# A table of crystals of space group C2/m with their mean nearest-neighbour distance, formation energy and band gap

The table covers 16 crystals of space group C2/m. Its columns give the mean nearest-neighbour distance, formation energy and band gap, computed with r2SCAN+D3(BJ)-ATM in the unnamed code.

```
crystal	mean nearest-neighbour distance (Å)	formation energy (eV/atom)	band gap (eV)
Na2LiRh3O6	2.1115	-1.3906	1.75
YScGa6N8	2.0484	-0.6072	0.27
Sr4TiSnO8	2.1080	-3.0430	3.68
KNbO3	2.0890	-2.6895	3.93
GaInCu2O4	1.8927	-1.4005	0.86
TeH4C9N2	1.2721	0.1332	0.00
Ti3Br4Cl2F6	2.0969	-2.6145	0.96
Cu3Au4PdSn4	2.6925	-0.1322	0.00
GaInAu2O4	2.0351	-1.2412	0.19
NbBr4	2.5353	-1.2766	1.07
H4C9N2O	1.2011	-0.0702	1.73
Nb2PdSe2S4	2.4273	-0.9729	0.00
GaInAg2O4	2.0418	-1.3195	0.86
MgZnH4O4	1.1868	-1.5848	3.74
SrCa4O5	2.3716	-3.2138	4.08
YGa6InN8	2.0667	-0.3180	0.15
```

Of all the crystals here, TeH4C9N2 has the highest formation energy: 0.1332 eV/atom. At the other end sits SrCa4O5, with -3.2138 eV/atom. On the whole, a crystal with a larger band gap has a lower formation energy. This is a tendency, not a law. H4C9N2O and GaInAu2O4 break the pattern. With 1.73 eV against 0.19 eV, H4C9N2O has the larger band gap. Its formation energy of -0.0702 eV/atom is higher than the -1.2412 eV/atom of GaInAu2O4.